We calculated the band gap and formation energy of 8 crystals of space group Cm that contain sulfur with LDA. The calculations were run in SIESTA. The results are in the table.

```
crystal      band gap (eV)  formation energy (eV/atom)
Pt3TeSe4S             0.00                      -0.371
Ga3Se2S               0.94                      -0.631
W4TeSe4S3             0.77                      -0.650
Al3Se2S               1.08                      -0.814
In3Se2S               0.32                      -0.546
PtIrTe2S2             0.00                      -0.344
CdPbS2                0.76                      -0.665
CdCu2SnSe3S           0.00                      -0.321
```

In the series Al3Se2S 1.08 eV, Ga3Se2S 0.94 eV, In3Se2S 0.32 eV, one element moves down its group. The band gap goes down every time. The formation energy and the band gap tend to move in opposite directions. A crystal with a higher formation energy usually has a smaller band gap. Compare Ga3Se2S with CdPbS2. The formation energy is higher for Ga3Se2S (-0.631 eV/atom) than for CdPbS2 (-0.665 eV/atom). But the band gap of Ga3Se2S (0.94 eV) is larger than that of CdPbS2 (0.76 eV).